The table below gives the distance to the site's neighbours, change in volume per atom and density of states near the Fermi level of 9 point defects in crystals that contain platinum, calculated with PBEsol in the unnamed code.

```
crystal	crystal structure	defect	mean distance to neighbours (Å)	change in volume (%)	DOS within 0.4 eV of the Fermi level (states/eV per atom)
PtSi	Pnma	25% Cu	2.612	-2.595	0.284
NiPt3	Cu3Au type	16.7% Zn	2.687	-1.972	1.070
ThPt2	cubic Laves	Lu-doped, cell of 24 atoms	3.214	-0.957	0.657
PdPtTe4	P2/m	Mn-doped, cell of 24 atoms	2.635	-0.082	0.472
Pt5Rh	P4/mmm	Pd-doped, cell of 54 atoms	2.743	-0.070	1.511
CoPtO2	R-3m	Re-doped, cell of 28 atoms	1.941	0.050	0.371
Ga7Pt3	Im-3m	Ge-doped, cell of 40 atoms	2.582	0.093	0.226
Ni6Pt2Si3Ge	Pm	Al-doped, cell of 24 atoms	2.556	0.151	0.383
AlPt3	P4/mbm	Ga-doped, cell of 32 atoms	2.685	0.161	0.529
```

- There is a general tendency for the distance to the site's neighbours to be larger where the density of states near the Fermi level is higher.
- This does not hold for Re-doped CoPtO2 and Ge-doped Ga7Pt3. The density of states near the Fermi level of Re-doped CoPtO2 is higher, at 0.371 states/eV per atom against 0.226 states/eV per atom, but its distance to the site's neighbours is smaller, at 1.941 Å against 2.582 Å.
- The distance to the site's neighbours is largest for Lu-doped ThPt2 and smallest for Re-doped CoPtO2, at 3.214 Å and 1.941 Å.